Poisson's ratio and formation energy of crystals that contain palladium

The table covers 17 crystals that contain palladium. Its columns give the Poisson's ratio and formation energy, as calculated with MACE-MPA-0 in MACE.

| crystal | structure | Poisson's ratio | formation energy (eV/atom) |
|---|---|---|---|
| NiPd7B4 | Cm | 0.3721 | -0.2303 |
| CoNi3Pd2 | C2 | 0.3404 | 0.0829 |
| Co4AgPd3 | R-3m | 0.3108 | 0.2053 |
| Co3PdSi3Ge | Pm | 0.3059 | -0.4561 |
| Fe2CoNi4Pd | C2/m | 0.2903 | -0.0312 |
| Fe7CoNi5Pd | P4mm | 0.3088 | -0.0170 |
| MnCoNiPd | Pmm2 | 0.3019 | -0.0135 |
| Ni2PdPtSi3Ge | Pm | 0.3131 | -0.5191 |
| In4Pd | Ccce | 0.4322 | -0.2078 |
| PdIr3 | Cu3Au type | 0.2942 | 0.1588 |
| Co10AgPd3 | Pm | 0.2933 | 0.1366 |
| CoNi2Pd | C2/m | 0.2981 | 0.0585 |
| PdSb | NiAs type | 0.3732 | -0.4483 |
| Sc4PdPt3Sb4 | P-43m | 0.3124 | -1.1401 |
| Y3Al3Ni2Pd | P-6 | 0.2979 | -0.7026 |
| Co2NiPd | P2_1/m | 0.3071 | 0.0627 |
| LiPd | CsCl type | 0.2834 | -0.4261 |

Knowing the formation energy of a crystal in this table says little about its Poisson's ratio. The formation energy ranges from -1.1401 eV/atom for Sc4PdPt3Sb4 to 0.2053 eV/atom for Co4AgPd3. Averaged over the 9 crystals that contain cobalt, the formation energy is 0.0031 eV/atom. Averaged over the others, it is -0.4394 eV/atom. With a formation energy of -0.4561 eV/atom, Co3PdSi3Ge is close to PdSb at -0.4483 eV/atom. Yet the Poisson's ratio of Co3PdSi3Ge is 0.3059, against 0.3732 for PdSb.